This table contains 13 crystals that contain phosphorus. Their formation energy, mean nearest-neighbour distance and minimum direct gap were computed with r2SCAN in VASP 6.6.1.

| crystal | structure | formation energy (eV/atom) | mean nearest-neighbour distance (Å) | minimum direct gap (eV) |
|---|---|---|---|---|
| GaSbAsP | R3m | -0.048 | 2.49 | 0.87 |
| In6AsP5 | C222 | -0.373 | 2.56 | 0.87 |
| GaIn2AsP2 | Cc | -0.404 | 2.45 | 0.97 |
| Ga4SbAs2P | Pm | -0.368 | 2.44 | 0.26 |
| Ga6As5P | P3m1 | -0.452 | 2.43 | 1.03 |
| Al7As6P | R3m | -0.645 | 2.44 | 2.54 |
| ScInPN | P3m1 | -0.836 | 2.27 | 1.43 |
| Ga5As4P | Cm | -0.467 | 2.42 | 1.19 |
| AlGaInP3 | Cm | -0.535 | 2.39 | 2.02 |
| In4SbAsP2 | I-42m | -0.314 | 2.62 | 0.32 |
| Ca2SiSnP4 | I-4 | -0.686 | 2.43 | 2.19 |
| Al2In4Sb3P3 | Cm | -0.277 | 2.57 | 0.32 |
| AlIn4As3P2 | R3m | -0.418 | 2.54 | 0.61 |

A general tendency is observed for the minimum direct gap to fall as the formation energy rises. An exception is formed by GaSbAsP and Ga4SbAs2P: GaSbAsP has the higher formation energy (-0.048 eV/atom against -0.368 eV/atom), yet its minimum direct gap is larger (0.87 eV against 0.26 eV). A further exception is formed by Al7As6P and ScInPN: Al7As6P has the higher formation energy of the two (-0.645 eV/atom against -0.836 eV/atom), yet its minimum direct gap is larger than that of ScInPN (2.54 eV against 1.43 eV). Among the crystals listed, Al7As6P has the largest minimum direct gap, at 2.54 eV, and Ga4SbAs2P the smallest, at 0.26 eV. The mean minimum direct gap is 0.44 eV among the 4 crystals that contain antimony and 1.43 eV among the others.